## Crystals of space group Pmmn that contain carbon compared by formation energy and lattice parameter a

For 16 crystals of space group Pmmn that contain carbon, the formation energy and lattice parameter a listed here come from calculations with PBE, carried out in VASP 6.6.1. The mean atomic mass listed in the table is not a result of the calculations. It follows directly from the chemical formula.

```
crystal	formation energy (eV/atom)	a (Å)	mean atomic mass (u)
RuC2	0.47	2.54	41.70
Ta5Fe2Co3C5	-0.15	3.22	83.55
Tb2MnCrC4	-0.19	3.43	59.10
Lu2MnCrC4	-0.26	3.37	63.11
ScCrBC	-0.39	3.28	29.94
Sc2VCrC4	-0.44	3.28	30.11
ScVBC	-0.49	3.36	29.68
Ti2SiC	-0.59	3.00	33.96
TaNbC2	-0.63	3.17	74.47
Hf2SiC	-0.67	3.25	99.27
Zr2SiC	-0.69	3.31	55.64
HfNbC2	-0.83	3.22	73.85
Nb3CN2	-0.89	3.14	53.12
HfTiC2	-0.90	3.18	62.59
ZrHfNbCN2	-1.31	3.23	67.11
Hf2CN	-1.45	3.25	95.75
```

Knowing the lattice parameter a of a crystal here says little about its formation energy, as the two do not follow each other in any clear way. When only one element changes, down a group of the periodic table, the lattice parameter a goes up at some steps and down at others: Ti2SiC 3.00 Å, Zr2SiC 3.31 Å, Hf2SiC 3.25 Å. Although Sc2VCrC4 and Hf2CN share almost the same lattice parameter a, namely 3.28 Å and 3.25 Å, they differ markedly in formation energy, with -0.44 eV/atom and -1.45 eV/atom.